The following table gives calculated values for 8 crystals that contain arsenic. The elastic constant C13, density and elastic constant C12 were computed with PBEsol, and all runs were performed with Quantum ESPRESSO 7.5.

```
crystal          C13 (GPa)  density (g/cm³)  C12 (GPa)
CaAs2C (R-3m)           27              2.9       24.9
Al4As3P (P-4m2)         57              3.4       31.0
Al4AsP3 (P-4m2)         63              2.7       35.4
GaBSbAs (R3m)           34              5.7       42.1
InAs (wurtzite)         31              5.6       42.3
Ga3As2P (P3m1)          37              4.9       45.4
GaInAs2 (I-42d)         47              5.5       47.1
ZrAs (P6_3/mmc)        101              6.9       91.5
```

A higher density is, for the most part, accompanied by a higher elastic constant C12. GaBSbAs and Ga3As2P form an exception: the higher density belongs to GaBSbAs (5.7 g/cm³, compared with 4.9 g/cm³), whereas its elastic constant C12 (42.1 GPa) is lower than that of Ga3As2P (45.4 GPa). The highest density in the table belongs to ZrAs (6.9 g/cm³), the lowest to Al4AsP3 (2.7 g/cm³). For the 3 entries that contain phosphorus, the mean density amounts to 3.7 g/cm³, as against 5.3 g/cm³ for the remainder.